This table covers 14 crystals of space group Pmc2_1. For each, the density, bulk modulus, minimum optical phonon frequency and mean nearest-neighbour distance were computed with PET-OMAD-S. UPET was used.

\begin{tabular}{lrrrr}
\hline
crystal & density (g/cm³) & bulk modulus (GPa) & min. optical phonon at Γ (cm⁻¹) & mean nearest-neighbour distance (Å) \\
\hline
Pt4Si3Ge & 12.8 & 179.92 & 13.82 & 2.432 \\
GaAlSb2 & 4.9 & 48.74 & 39.08 & 2.647 \\
Nb2SiC & 6.8 & 163.86 & 41.45 & 2.238 \\
PdPtSiGe & 10.9 & 157.63 & 43.12 & 2.456 \\
NbPt2Si3 & 10.4 & 181.89 & 44.74 & 2.457 \\
AlTlPN & 6.4 & 93.32 & 48.89 & 2.112 \\
PtIrSi2 & 12.7 & 202.49 & 55.65 & 2.406 \\
NbWO5 & 5.1 & 25.96 & 57.72 & 1.839 \\
TiVGa5 & 6.9 & 104.07 & 73.69 & 2.655 \\
PdIrGe2 & 11.8 & 154.41 & 77.48 & 2.468 \\
IrRuGe2 & 12.4 & 196.22 & 84.73 & 2.468 \\
TaNbN2 & 9.9 & 232.08 & 87.63 & 2.048 \\
HfNbSi2 & 8.6 & 157.42 & 111.82 & 2.534 \\
SrTiSi2 & 3.7 & 60.69 & 114.80 & 2.614 \\
\hline
\end{tabular}

- Crystals with a higher bulk modulus mostly have a higher density as well. This is a tendency, not a strict rule.
- One exception is TaNbN2 compared with Pt4Si3Ge: TaNbN2 has the higher bulk modulus of the two (232.08 GPa against 179.92 GPa), yet its density is lower (9.9 g/cm³ against 12.8 g/cm³).
- Nb2SiC and PdIrGe2 also go against the tendency. Nb2SiC has the higher bulk modulus (163.86 GPa against 154.41 GPa). Yet its density is lower than that of PdIrGe2: 6.8 g/cm³ against 11.8 g/cm³.
- Averaged over the 4 crystals that contain platinum, the bulk modulus is 180.48 GPa. Averaged over the others, it is 123.68 GPa.
- Of all entries, the bulk modulus of TaNbN2 is highest (232.08 GPa). That of NbWO5 is lowest (25.96 GPa).